# Table of crystals that contain manganese with their computed formation energy, net spin moment per atom and volume per atom

What you see in the table are the formation energy, net spin moment per atom and volume per atom of 11 crystals that contain manganese, calculated with PBE using VASP.

```
crystal     structure  formation energy (eV/atom)  net moment per atom (μB)  volume per atom (Å³)
Mn4NiGe        P4/mcc                        0.16                       0.0                 13.38
K2MgMn4Sn3     I4/mmm                        0.09                       0.0                 24.82
Y3Mn6Pb5         Immm                        0.05                       1.1                 21.38
ScMnCo           Amm2                       -0.25                       0.3                 13.86
V2MnGeP      P6_3/mmc                       -0.33                       0.0                 13.62
ScMnB3C          Pbam                       -0.49                       0.0                  8.40
YMnAs            Cmcm                       -0.63                       0.0                 19.88
LiMn2N2F2          Cm                       -1.21                       1.0                 11.63
MnFeAs2O6          Cm                       -1.25                       0.8                 13.36
SrMnNO2        P4/mmm                       -1.47                       0.4                 11.51
Y2MnFeO6        Fm-3m                       -2.32                       0.7                 11.08
```

Roughly speaking, the crystals that have the larger volume per atom are also the ones with the higher formation energy, though there are exceptions. YMnAs and Mn4NiGe go against the trend. YMnAs has the larger volume per atom of the two (19.88 Å³ versus 13.38 Å³), but its formation energy of -0.63 eV/atom is lower than the 0.16 eV/atom we get for Mn4NiGe. The same thing happens with MnFeAs2O6 and ScMnB3C. MnFeAs2O6 has a larger volume per atom than ScMnB3C (13.36 Å³ versus 8.40 Å³), and still its formation energy is lower, -1.25 eV/atom compared with -0.49 eV/atom. The volume per atom spans from 8.40 Å³ for ScMnB3C up to 24.82 Å³ for K2MgMn4Sn3. For Mn4NiGe and MnFeAs2O6 the volume per atom is almost equal, 13.38 Å³ versus 13.36 Å³. The formation energy is not: 0.16 eV/atom versus -1.25 eV/atom.